# Point defects in crystals that contain niobium, calculated maximum shift of a host atom and defect formation energy

Calculations with PBEsol in VASP gave maximum shift of a host atom and defect formation energy for 10 point defects in crystals that contain niobium, as tabulated below.

| crystal | crystal structure | defect | max. shift of a host atom (Å) | defect formation energy (eV) |
|---|---|---|---|---|
| Hf3NbO8 | Pmm2 | Hf vacancy (site 1 of 2), cell of 23 atoms | 0.536 | 9.991 |
| NbSi2C3 | P3m1 | C-on-Si antisite (site 1 of 2), cell of 24 atoms | 0.419 | 3.671 |
| TiNbCo4 | F-43m | Co-on-Nb antisite, cell of 24 atoms | 0.227 | 1.012 |
| Nb2AsP | Cc | Li interstitial, cell of 33 atoms | 0.162 | 0.878 |
| TiNbAl6 | C2/m | H interstitial, cell of 25 atoms | 0.083 | 0.196 |
| Ti3NbAl2C2 | P3m1 | Ti vacancy (site 2 of 3), cell of 31 atoms | 0.077 | 5.980 |
| Ta4NbN5 | P-6m2 | H interstitial, cell of 41 atoms | 0.051 | 0.990 |
| NbP | I4_1md | H interstitial, cell of 37 atoms | 0.035 | -0.317 |
| NbWSi4 | Cmmm | Nb-on-W antisite, cell of 36 atoms | 0.020 | -0.305 |
| NbO | Pm-3m | H interstitial, cell of 25 atoms | 0.006 | -0.508 |

Values of defect formation energy range from -0.508 eV for the H interstitial in NbO to 9.991 eV for the Hf vacancy in Hf3NbO8. Maximum shift of a host atom and defect formation energy tend to rise together: where maximum shift of a host atom is larger, defect formation energy is usually higher.

The Co-on-Nb antisite in TiNbCo4 and the Ti vacancy in Ti3NbAl2C2 run against this tendency. The Co-on-Nb antisite in TiNbCo4 has the larger maximum shift of a host atom, 0.227 Å against 0.077 Å, yet its defect formation energy is lower: 1.012 eV against 5.980 eV. Another exception: the H interstitial in TiNbAl6 has a larger maximum shift of a host atom than the H interstitial in Ta4NbN5 (0.083 Å versus 0.051 Å), while its defect formation energy is lower (0.196 eV versus 0.990 eV).

All defects are neutral, and the energies refer to exchange of atoms with the pure elements.